Films that contain titanium: work function and density of states near the Fermi level

For 7 films that contain titanium we calculated the work function and density of states near the Fermi level with r2SCAN, running VASP, and the results are summarised below. Relaxation of the structures had been done with LDA ahead of these runs.

| crystal | crystal structure | film | work function (eV) | DOS within 0.2 eV of the Fermi level (states/eV per atom) |
|---|---|---|---|---|
| TiO(10-10) | P-62m | 7.1 Å | 3.7 | 0.6 |
| ZrTiAg(001) | – | 12 Å, Zr at the surface | 4.1 | 1.0 |
| TiN(001) | rock salt | 10.4 Å | 2.7 | 0.4 |
| Ti3AlCu2(010) | Pmmn | 12.5 Å | 3.6 | 0.7 |
| TiMo(010) | Cmmm | 13.8 Å | 4.8 | 1.1 |
| ZrTiSi4(010) | Pmmn | 7.2 Å | 4.4 | 0.3 |
| TiTaAl4(010) | Amm2 | 7.7 Å | 4.4 | 0.4 |

The density of states near the Fermi level ranges from 0.3 states/eV per atom for ZrTiSi4(010) to 1.1 states/eV per atom for TiMo(010). The values give no clear sign that work function and density of states near the Fermi level are connected in this set.